**Computed Debye temperature and c-axis thermal expansion coefficient at 300 K across crystals that contain calcium**

This table covers 7 crystals that contain calcium. It shows Debye temperature and c-axis thermal expansion coefficient at 300 K. Each value is a PET-OMAD-S result from UPET.

| crystal | elastic Debye temperature (K) | c-axis thermal expansion coefficient at 300 K (×10⁻⁶/K) |
|---|---|---|
| CaMgO2 (R-3m) | 717.75 | 8.4 |
| NaCaP (P-62m) | 419.97 | 15.5 |
| CaSi2 (R-3m) | 502.21 | 15.6 |
| Ca2PCl (R-3m) | 343.53 | 24.7 |
| Ca2PBr (R-3m) | 307.00 | 36.5 |
| Ca2PI (R-3m) | 266.83 | 49.4 |
| CaGaGeH (P3m1) | 350.66 | 61.2 |

Debye temperature and c-axis thermal expansion coefficient at 300 K tend to move in opposite directions. Where the Debye temperature is higher, the c-axis thermal expansion coefficient at 300 K is mostly smaller. Take CaGaGeH and Ca2PBr. CaGaGeH has the higher Debye temperature, 350.66 K against 307.00 K. But its c-axis thermal expansion coefficient at 300 K is larger, 61.2 ×10⁻⁶/K against 36.5 ×10⁻⁶/K. Here is a group series: Ca2PCl 343.53 K, Ca2PBr 307.00 K, Ca2PI 266.83 K. The Debye temperature decreases from each crystal to the next.